### Minimum optical phonon frequency, volume per atom and maximum zone-centre phonon frequency without LO shift of crystals of space group Pnnm

The 15 crystals of space group Pnnm in the table are listed with their minimum optical phonon frequency, volume per atom and maximum zone-centre phonon frequency without LO shift. These were obtained from calculations with PET-OMat-S in UPET. Unlike the other columns, the mean atomic mass is fixed by the chemical formula.

```json
[
  {"crystal": "P2TeO8", "min. optical phonon at Γ (cm⁻¹)": -54, "volume per atom (Å³)": 12.889, "mean atomic mass (u)": 28.87, "max. phonon at Γ, no LO shift (cm⁻¹)": 1289.6},
  {"crystal": "CuPtSn2", "min. optical phonon at Γ (cm⁻¹)": 45, "volume per atom (Å³)": 20.002, "mean atomic mass (u)": 124.01, "max. phonon at Γ, no LO shift (cm⁻¹)": 234.1},
  {"crystal": "Ag3Pt", "min. optical phonon at Γ (cm⁻¹)": 46, "volume per atom (Å³)": 17.050, "mean atomic mass (u)": 129.67, "max. phonon at Γ, no LO shift (cm⁻¹)": 177.7},
  {"crystal": "CoCuGe2", "min. optical phonon at Γ (cm⁻¹)": 63, "volume per atom (Å³)": 14.638, "mean atomic mass (u)": 66.93, "max. phonon at Γ, no LO shift (cm⁻¹)": 305.8},
  {"crystal": "IrTe2", "min. optical phonon at Γ (cm⁻¹)": 63, "volume per atom (Å³)": 24.728, "mean atomic mass (u)": 149.14, "max. phonon at Γ, no LO shift (cm⁻¹)": 190.7},
  {"crystal": "PtAs2", "min. optical phonon at Γ (cm⁻¹)": 89, "volume per atom (Å³)": 19.286, "mean atomic mass (u)": 114.97, "max. phonon at Γ, no LO shift (cm⁻¹)": 267.0},
  {"crystal": "FeSb2", "min. optical phonon at Γ (cm⁻¹)": 89, "volume per atom (Å³)": 20.440, "mean atomic mass (u)": 99.79, "max. phonon at Γ, no LO shift (cm⁻¹)": 269.7},
  {"crystal": "RuTe2", "min. optical phonon at Γ (cm⁻¹)": 100, "volume per atom (Å³)": 23.410, "mean atomic mass (u)": 118.76, "max. phonon at Γ, no LO shift (cm⁻¹)": 227.2},
  {"crystal": "FeTe2", "min. optical phonon at Γ (cm⁻¹)": 106, "volume per atom (Å³)": 21.265, "mean atomic mass (u)": 103.68, "max. phonon at Γ, no LO shift (cm⁻¹)": 257.3},
  {"crystal": "RuSe2", "min. optical phonon at Γ (cm⁻¹)": 126, "volume per atom (Å³)": 18.717, "mean atomic mass (u)": 86.34, "max. phonon at Γ, no LO shift (cm⁻¹)": 275.6},
  {"crystal": "FeHSe2", "min. optical phonon at Γ (cm⁻¹)": 135, "volume per atom (Å³)": 14.087, "mean atomic mass (u)": 53.70, "max. phonon at Γ, no LO shift (cm⁻¹)": 961.6},
  {"crystal": "FeSe2", "min. optical phonon at Γ (cm⁻¹)": 147, "volume per atom (Å³)": 16.587, "mean atomic mass (u)": 71.26, "max. phonon at Γ, no LO shift (cm⁻¹)": 304.3},
  {"crystal": "RuS2", "min. optical phonon at Γ (cm⁻¹)": 153, "volume per atom (Å³)": 15.474, "mean atomic mass (u)": 55.06, "max. phonon at Γ, no LO shift (cm⁻¹)": 466.6},
  {"crystal": "PtO2", "min. optical phonon at Γ (cm⁻¹)": 171, "volume per atom (Å³)": 11.030, "mean atomic mass (u)": 75.69, "max. phonon at Γ, no LO shift (cm⁻¹)": 660.1},
  {"crystal": "FeS2", "min. optical phonon at Γ (cm⁻¹)": 198, "volume per atom (Å³)": 13.565, "mean atomic mass (u)": 39.99, "max. phonon at Γ, no LO shift (cm⁻¹)": 450.6}
]
```

In most cases, a crystal whose maximum zone-centre phonon frequency without LO shift is higher has a smaller volume per atom. An exception: FeSb2, with a higher maximum zone-centre phonon frequency without LO shift than Ag3Pt (269.7 cm⁻¹ against 177.7 cm⁻¹), has a volume per atom of 20.440 Å³, which is larger than the 17.050 Å³ of Ag3Pt. Along RuS2 15.474 Å³, RuSe2 18.717 Å³, RuTe2 23.410 Å³, the volume per atom grows at each step as one element is replaced by the next in its group. Imaginary phonon frequencies are listed in the table as negative numbers. Where one occurs, the structure is unstable in the given form.